Results table: maximum atomic spin moment and formation energy of crystals of space group C2 that contain antimony

Calculated with PBE in VASP, the maximum atomic spin moment and formation energy of 6 crystals of space group C2 that contain antimony are collected in the table below. The mean atomic mass is not a calculated result. It follows directly from the formula.

```
crystal       max. spin moment of an atom (μB)  mean atomic mass (u)  formation energy (eV/atom)
Ni2Cu13Sb12                               0.00                  89.1                        0.02
V3Al3BiSb2                                0.55                  76.3                        0.02
V3Al3Bi2Sb                                0.68                  85.9                        0.12
Li8V2SbAsO12                              1.71                  22.8                       -1.98
Li4VSbO6                                  1.74                  24.7                       -2.00
MnZnSb2O7                                 4.42                  43.3                       -1.31
```

By and large, mean atomic mass decreases as maximum atomic spin moment increases across these crystals. One exception: MnZnSb2O7 has the larger maximum atomic spin moment (4.42 μB against 1.71 μB for Li8V2SbAsO12), yet its mean atomic mass (43.3 u) is higher than that of Li8V2SbAsO12 (22.8 u). Of all entries, MnZnSb2O7 has the largest maximum atomic spin moment at 4.42 μB, while Ni2Cu13Sb12 has the smallest at 0.00 μB.